## Distance to the site's neighbours, maximum gap near the Fermi level and change in volume per atom of cadmium-doped crystals that contain phosphorus

The table lists the distance to the site's neighbours, maximum gap near the Fermi level and change in volume per atom of 8 cadmium-doped crystals that contain phosphorus, as calculated with PBE in GPAW.

```
crystal      crystal structure                      defect  mean distance to neighbours (Å)  max. gap near the Fermi level (eV)  change in volume (%)
Al2SbP                   P-4m2  Cd-doped, cell of 32 atoms                           2.6835                               0.388                 0.830
Al2In3As3P2                R3m  Cd-doped, cell of 30 atoms                           2.5734                               0.401                -0.231
GaInP2                    P3m1  Cd-doped, cell of 36 atoms                           2.5655                               0.587                 0.883
AlIn5P6                     Pm  Cd-doped, cell of 24 atoms                           2.5522                               0.724                -0.241
Al7As6P                   Imm2  Cd-doped, cell of 28 atoms                           2.5932                               1.384                 1.431
Al3As2P                   Imm2  Cd-doped, cell of 30 atoms                           2.5960                               1.470                 1.317
AlP                zinc blende  Cd-doped, cell of 32 atoms                           2.5367                               1.563                 1.249
BPO4                       I-4  Cd-doped, cell of 30 atoms                           2.1161                               5.083                15.641
```

- Where the change in volume per atom is larger, the maximum gap near the Fermi level is, as a rule, larger too.
- An exception is formed by Cd-doped Al2SbP and Cd-doped AlIn5P6: the change in volume per atom of Cd-doped Al2SbP (0.830 %) is larger than that of Cd-doped AlIn5P6 (-0.241 %), yet its maximum gap near the Fermi level (0.388 eV) is smaller than that of Cd-doped AlIn5P6 (0.724 eV).
- The largest change in volume per atom in the table is found for Cd-doped BPO4 (15.641 %), the smallest for Cd-doped AlIn5P6 (-0.241 %).